Computed ionisation energy, surface energy and band gap of selected films with (100) faces

For 18 films with (100) faces, we calculated the ionisation energy, surface energy and band gap with PBE, using CP2K, and collect the results in the following table.

```json
[
  {"crystal": "SiO2(100)", "crystal structure": "P4_12_12", "film": "5.1 Å", "ionisation energy (eV)": 8.54, "surface energy (J/m²)": 0.7, "band gap (eV)": 5.556},
  {"crystal": "SrBrF(100)", "crystal structure": "P4/nmm", "film": "8.3 Å", "ionisation energy (eV)": 6.16, "surface energy (J/m²)": 0.4, "band gap (eV)": 4.280},
  {"crystal": "SrI2(100)", "crystal structure": "Pnma", "film": "6.3 Å", "ionisation energy (eV)": 6.27, "surface energy (J/m²)": 0.1, "band gap (eV)": 4.005},
  {"crystal": "SrZrO3(100)", "crystal structure": "Pnma", "film": "5.9 Å", "ionisation energy (eV)": 4.99, "surface energy (J/m²)": 1.0, "band gap (eV)": 3.286},
  {"crystal": "GeO2(100)", "crystal structure": "P4_12_12", "film": "7.4 Å", "ionisation energy (eV)": 7.60, "surface energy (J/m²)": 0.4, "band gap (eV)": 2.486},
  {"crystal": "AlBiO3(100)", "crystal structure": "C2/m", "film": "11.8 Å", "ionisation energy (eV)": 6.02, "surface energy (J/m²)": 0.3, "band gap (eV)": 2.435},
  {"crystal": "Mg2ZnO3(100)", "crystal structure": "C2/m", "film": "19.2 Å", "ionisation energy (eV)": 5.25, "surface energy (J/m²)": 0.8, "band gap (eV)": 2.400},
  {"crystal": "HfTiO4(100)", "crystal structure": "P2_1", "film": "14.8 Å", "ionisation energy (eV)": 7.28, "surface energy (J/m²)": 1.2, "band gap (eV)": 2.378},
  {"crystal": "Sr2TiSnO6(100)", "crystal structure": "I4/m", "film": "8.5 Å", "ionisation energy (eV)": 6.21, "surface energy (J/m²)": 1.0, "band gap (eV)": 2.266},
  {"crystal": "CaPbO2(100)", "crystal structure": "Pmma", "film": "7.4 Å", "ionisation energy (eV)": 3.19, "surface energy (J/m²)": 0.4, "band gap (eV)": 1.440},
  {"crystal": "Zn5TeS4(100)", "crystal structure": "I-4m2", "film": "7.9 Å", "ionisation energy (eV)": 5.11, "surface energy (J/m²)": 0.3, "band gap (eV)": 1.366},
  {"crystal": "SrBiBrO2(100)", "crystal structure": "Cmcm", "film": "8.8 Å", "ionisation energy (eV)": 5.63, "surface energy (J/m²)": 0.9, "band gap (eV)": 1.251},
  {"crystal": "Cs2PdI2F4(100)", "crystal structure": "C2/m", "film": "8.8 Å", "ionisation energy (eV)": 6.21, "surface energy (J/m²)": 0.1, "band gap (eV)": 1.207},
  {"crystal": "Pb6Te2SeS3(100)", "crystal structure": "C2/m", "film": "13.2 Å", "ionisation energy (eV)": 4.45, "surface energy (J/m²)": 0.3, "band gap (eV)": 0.859},
  {"crystal": "YSc4N5(100)", "crystal structure": "C2/m", "film": "9.4 Å", "ionisation energy (eV)": 3.82, "surface energy (J/m²)": 2.8, "band gap (eV)": 0.639},
  {"crystal": "Si5Ge2C(100)", "crystal structure": "I-4", "film": "5.3 Å", "ionisation energy (eV)": 4.89, "surface energy (J/m²)": 1.0, "band gap (eV)": 0.623},
  {"crystal": "Al2GaInN4(100)", "crystal structure": "I-4", "film": "9.2 Å", "ionisation energy (eV)": 4.77, "surface energy (J/m²)": 2.4, "band gap (eV)": 0.478},
  {"crystal": "HfWO4(100)", "crystal structure": "P2_1", "film": "5.0 Å", "ionisation energy (eV)": 4.84, "surface energy (J/m²)": 0.8, "band gap (eV)": 0.363}
]
```

Looking down the table, one sees that the ionisation energy mostly follows the band gap: crystals with a larger band gap usually have a higher ionisation energy. SrZrO3(100) is an exception to this trend: its band gap is larger than that of Cs2PdI2F4(100) (3.286 eV against 1.207 eV), yet its ionisation energy is lower (4.99 eV against 6.21 eV). The comparison of CaPbO2(100) with Si5Ge2C(100) gives a further counterexample. The band gap is larger for CaPbO2(100) (1.440 eV) than for Si5Ge2C(100) (0.623 eV), while the ionisation energy is lower for CaPbO2(100) (3.19 eV) than for Si5Ge2C(100) (4.89 eV). Among the crystals in the table, SiO2(100) has the highest ionisation energy (8.54 eV) and CaPbO2(100) has the lowest ionisation energy (3.19 eV).